### Computed maximum atomic spin moment, lattice parameter a and formation energy for crystals of space group P2_1 that contain phosphorus

Calculated with PBE in VASP, the maximum atomic spin moment, lattice parameter a and formation energy of 8 crystals of space group P2_1 that contain phosphorus are collected in the table below.

\begin{tabular}{lrrr}
\hline
crystal & max. spin moment of an atom (μB) & a (Å) & formation energy (eV/atom) \\
\hline
GaFe2P & 1.1 & 4.57 & -0.29 \\
Co2Si5P7 & 0.0 & 5.91 & -0.28 \\
CoSi3P3 & 0.0 & 5.92 & -0.33 \\
FeCoSi6P6 & 0.8 & 5.93 & -0.28 \\
CrCoSi6P6 & 2.6 & 6.03 & -0.22 \\
CoGe3P3 & 0.0 & 6.12 & -0.21 \\
CrSi3P3 & 2.6 & 6.15 & -0.14 \\
NiGe3P3 & 0.0 & 6.21 & -0.14 \\
\hline
\end{tabular}

Crystals with a larger lattice parameter a mostly have a higher formation energy as well. An exception is CoSi3P3 against GaFe2P: CoSi3P3 has the larger lattice parameter a of the two (5.92 Å against 4.57 Å), yet its formation energy of -0.33 eV/atom is lower than that of GaFe2P (-0.29 eV/atom). The lattice parameter a ranges from 4.57 Å for GaFe2P to 6.21 Å for NiGe3P3.